**Calculated refractive index, maximum zone-centre phonon frequency without LO shift and volume per atom of crystals that contain sulfur**

Using VASP 6.6.1, the refractive index, maximum zone-centre phonon frequency without LO shift and volume per atom of 6 crystals that contain sulfur were calculated with LDA. The results are set out in the table below.

| crystal | structure | long-wavelength refractive index | max. phonon at Γ, no LO shift (cm⁻¹) | volume per atom (Å³) |
|---|---|---|---|---|
| LiAgS | Cmcm | 2.692 | 420 | 17.1 |
| CdZnS2 | P-4m2 | 2.523 | 317 | 21.2 |
| CaS | rock salt | 2.322 | 243 | 21.6 |
| K3NaS2 | Fd-3m | 1.937 | 214 | 28.0 |
| BaS | NiAs type | 2.273 | 236 | 31.0 |
| Rb2S | antifluorite | 1.839 | 161 | 35.6 |

No crystal in the table exceeds Rb2S in volume per atom, which reaches 35.6 Å³ there, and none falls below LiAgS, at 17.1 Å³. On the whole, the maximum zone-centre phonon frequency without LO shift is lower where the volume per atom is larger, though the tendency is not without exceptions. An exception is BaS: its volume per atom is larger than that of K3NaS2 (31.0 Å³ against 28.0 Å³), yet its maximum zone-centre phonon frequency without LO shift is higher (236 cm⁻¹ against 214 cm⁻¹).

It should be remembered that LDA generally gives slightly smaller volumes than measurement, and hence slightly higher densities.